**Calculated elastic constant C33, minimum optical phonon frequency and maximum zone-centre phonon frequency without LO shift for crystals of space group P4/mmm**

For 9 crystals of space group P4/mmm, the table gives elastic constant C33, minimum optical phonon frequency and maximum zone-centre phonon frequency without LO shift. Everything in it was computed with SevenNet-0 in SevenNet 0.13.0.

```
crystal	C33 (GPa)	min. optical phonon at Γ (cm⁻¹)	max. phonon at Γ, no LO shift (cm⁻¹)
Mn5Ni4Pt	178	46.78	232.6
NaAuCl2	77	35.77	268.7
Zr2Hf2O	261	-51.49	278.7
Fe2Co3Ni5	207	84.32	280.6
Al2PdRu	183	94.37	361.8
Zr3HfN4	469	66.25	446.8
ZrHfB2	359	115.78	598.3
Sr2ZrMnO6	272	-96.12	598.5
Sr2TaSnO6	257	34.79	612.9
```

As a rule, a higher elastic constant C33 goes along with a higher maximum zone-centre phonon frequency without LO shift in this table, though it doesn't hold for every pair. A case that breaks the pattern is Zr3HfN4. Its elastic constant C33 is higher than that of Sr2TaSnO6 (469 GPa vs. 257 GPa), and still its maximum zone-centre phonon frequency without LO shift is lower, 446.8 cm⁻¹ against 612.9 cm⁻¹ for Sr2TaSnO6. The highest elastic constant C33 here belongs to Zr3HfN4, at 469 GPa. The lowest elastic constant C33 belongs to NaAuCl2, at 77 GPa. Negative entries in the phonon table are the usual way of listing imaginary frequencies, so any of them means this form of the structure is not stable.